Results for crystals of three elements: density of states near the Fermi level, mean nearest-neighbour distance, transverse speed of sound and Fermi velocity

For 10 crystals of three elements, the density of states near the Fermi level, mean nearest-neighbour distance, transverse speed of sound and Fermi velocity were calculated with PBEsol using Quantum ESPRESSO. The results are collected in the following table.

| crystal | DOS within 0.2 eV of the Fermi level (states/eV per atom) | mean nearest-neighbour distance (Å) | transverse speed of sound (km/s) | mean Fermi velocity (×10⁵ m/s) |
|---|---|---|---|---|
| LiNiO2 (P4/mmm) | 0.68 | 1.896 | 4.4 | 3.553 |
| TiMoN (P3m1) | 0.40 | 2.065 | 4.3 | 4.970 |
| HfMoN (P3m1) | 0.30 | 2.143 | 3.3 | 5.829 |
| Ga2RhRu (Heusler) | 0.28 | 2.586 | 3.2 | 7.763 |
| V2ReW (Heusler) | 0.43 | 2.619 | 3.0 | 7.011 |
| RuWSi2 (Heusler) | 0.83 | 2.573 | 2.6 | 4.753 |
| ZrNbSi (P3m1) | 0.64 | 2.559 | 2.4 | 4.404 |
| NiCu2Hg (P4/mmm) | 0.31 | 2.626 | 2.2 | 5.802 |
| YAlAg2 (Heusler) | 0.37 | 2.917 | 1.7 | 6.632 |
| TiTaNb2 (Heusler) | 1.79 | 2.817 | 1.6 | 4.181 |

Of all crystals listed, LiNiO2 shows the highest transverse speed of sound (4.4 km/s). At the other end of the range stands TiTaNb2, with 1.6 km/s. The data suggest an inverse link between mean nearest-neighbour distance and transverse speed of sound, in the sense that a lower transverse speed of sound is mostly found together with a larger mean nearest-neighbour distance. Against this tendency, Ga2RhRu has a larger mean nearest-neighbour distance than ZrNbSi (2.586 Å and 2.559 Å) but a higher transverse speed of sound (3.2 km/s and 2.4 km/s).